Table of maximum gap near the Fermi level and maximum atomic spin moment for point defects in crystals that contain lithium

For 9 point defects in crystals that contain lithium, the table gives the maximum gap near the Fermi level and maximum atomic spin moment as calculated with PBEsol in ABINIT 10.8.3.

| crystal | crystal structure | defect | max. gap near the Fermi level (eV) | max. spin moment of an atom (μB) |
|---|---|---|---|---|
| Li4ZrO4 | Cmcm | 12.5% N | 2.99 | 0.686 |
| SrLiTiH6 | F-43m | Pt-doped, cell of 36 atoms | 1.59 | 0.831 |
| LiF | rock salt | Cd-doped, cell of 32 atoms | 5.10 | 0.153 |
| Li4TiO4 | Cmcm | In-doped, cell of 36 atoms | 4.07 | 0.175 |
| LiVF3 | R3c | 12.5% Ti | 0.56 | 2.579 |
| LiNbF6 | R-3 | 4.17% O | 3.27 | 0.666 |
| LiTaO3 | R3c | Ti-doped, cell of 40 atoms | 3.47 | 0.102 |
| LiAgCl2 | R-3m | Co-doped, cell of 28 atoms | 0.92 | 1.926 |
| Li2CrF6 | P4_2/mnm | Sb-doped, cell of 36 atoms | 2.14 | 2.167 |

A larger maximum atomic spin moment mostly goes with a smaller maximum gap near the Fermi level in this table. The tendency does not hold for Cd-doped LiF and Ti-doped LiTaO3: Cd-doped LiF has the larger maximum atomic spin moment, 0.153 μB against 0.102 μB, but a larger maximum gap near the Fermi level, 5.10 eV against 3.47 eV. Of all the crystals listed, LiVF3 with 12.5% Ti has the largest maximum atomic spin moment (2.579 μB) and Ti-doped LiTaO3 the smallest (0.102 μB).